## A table of maximum atomic spin moment and volume per atom for crystals that contain aluminium

The table below lists maximum atomic spin moment and volume per atom for 11 crystals that contain aluminium. All values were calculated with PBE+U in VASP.

| crystal | structure | max. spin moment of an atom (μB) | volume per atom (Å³) |
|---|---|---|---|
| LiMnAlF6 | P321 | 4.7 | 11.3 |
| Ca12GdAl14 | C2/m | 7.1 | 25.7 |
| EuCr4Al8 | I4/mmm | 6.7 | 15.9 |
| GdAl9Ni | P6_3/mmc | 7.0 | 17.6 |
| MnAlInO4 | Imma | 4.6 | 11.9 |
| BaAl2Ni2O7 | P-1 | 2.1 | 14.6 |
| MgMnAlO4 | Imma | 3.8 | 10.4 |
| EuAl2Te4 | P4/nbm | 6.8 | 33.6 |
| Sr2Al3NiO8 | P2_1 | 2.1 | 14.3 |
| CsMnAlF6 | Imma | 4.7 | 15.9 |
| RbAl8Ni3O17 | R3m | 1.4 | 11.3 |

At the two ends of the maximum atomic spin moment range sit Ca12GdAl14, with 7.1 μB, and RbAl8Ni3O17, with 1.4 μB. As a general tendency, the maximum atomic spin moment is larger in crystals whose volume per atom is larger. For BaAl2Ni2O7 and LiMnAlF6 the pattern is reversed: BaAl2Ni2O7 leads in volume per atom (14.6 Å³ against 11.3 Å³), yet its maximum atomic spin moment is smaller (2.1 μB against 4.7 μB).